# Computed band gaps of crystals that contain aluminium

Calculated band gaps are given here for 9 crystals that contain aluminium. The method is r2SCAN0, and the program is the unnamed code. Before these calculations, all structures were relaxed with PBE. Mean atomic masses come from the chemical formula alone.

```
crystal	structure	band gap (eV)	mean atomic mass (u)
ScAlO3	R3c	7.8	23.99
AlGa5N6	P3m1	4.2	38.30
ScAl3In2N6	Cm	3.7	36.63
ScAl2GaIn2N6	Cm	3.5	40.19
ScAlGa2In2N6	Cm	3.2	43.76
AlCuSe2	I-42d	3.1	62.12
Sc7AlN8	C2/m	2.0	28.36
Al4SbAsP2	R3m	1.8	45.82
AlInSbP	R3m	1.5	73.63
```

The table shows a tendency. As the band gap grows, the mean atomic mass mostly falls. One exception is ScAl2GaIn2N6. Its band gap of 3.5 eV exceeds the 2.0 eV of Sc7AlN8. Its mean atomic mass, 40.19 u, is nevertheless higher than the 28.36 u of Sc7AlN8. At 7.8 eV, ScAlO3 has the largest band gap in the table. At the other end stands AlInSbP, with 1.5 eV.